We report the calculated mean nearest-neighbour distance and band gap of 7 crystals of space group F-43m. All values come from AM05 runs in Quantum ESPRESSO.

```
crystal   mean nearest-neighbour distance (Å)  band gap (eV)
NiCuAuSn                               2.6903           0.00
NiCuAgSn                               2.6782           0.00
Li2AlPd                                2.6155           0.00
TiInFeCo                               2.5800           0.00
Si5GeN8                                1.8364           3.39
TiSnO4                                 1.8202           3.90
TiCO4                                  1.4482           3.52
```

The largest mean nearest-neighbour distance belongs to NiCuAuSn (2.6903 Å), the smallest to TiCO4 (1.4482 Å). Crystals with a larger mean nearest-neighbour distance tend to have a smaller band gap. TiSnO4 departs from this trend: its mean nearest-neighbour distance of 1.8202 Å exceeds the 1.4482 Å of TiCO4, yet its band gap of 3.90 eV is larger than the 3.52 eV of TiCO4.